### Computed maximum atomic spin moments for crystals that contain chromium

We calculated the maximum atomic spin moments of 8 crystals that contain chromium with r2SCAN as implemented in VASP 6.6.1, and the table that follows reports the values obtained. The structures used here were not relaxed in the present calculations but had previously been relaxed with PBEsol. No calculation was needed for the mean atomic mass, which is obtained directly from the chemical formula.

```
crystal	mean atomic mass (u)	max. spin moment of an atom (μB)
Cr3SnO8 (C2/m)	33.56	2.21
CaY2CrO6 (R-3)	36.59	2.06
Ti3CrMo2N6 (P-6)	39.29	1.51
Cr6As5P (R32)	59.80	2.84
BaCrS2 (P4/nmm)	63.36	3.63
CrCuSe2 (R3m)	68.37	3.13
MnCr2Sb3 (P-3m1)	87.37	3.48
CrMoSb4 (P2/m)	105.83	3.07
```

- A general tendency emerges from the data, in that a higher mean atomic mass is usually found in crystals with a larger maximum atomic spin moment.
- One pair that departs from this trend is BaCrS2 and CrMoSb4. Although the maximum atomic spin moment of BaCrS2 is larger (3.63 μB compared with 3.07 μB), its mean atomic mass of 63.36 u is lower than the 105.83 u found for CrMoSb4.
- The same kind of deviation also occurs for Cr3SnO8 relative to Ti3CrMo2N6, where a larger maximum atomic spin moment (2.21 μB versus 1.51 μB) is accompanied by a mean atomic mass that is lower (33.56 u versus 39.29 u).
- The maximum atomic spin moment spans a range from 1.51 μB for Ti3CrMo2N6 up to 3.63 μB for BaCrS2.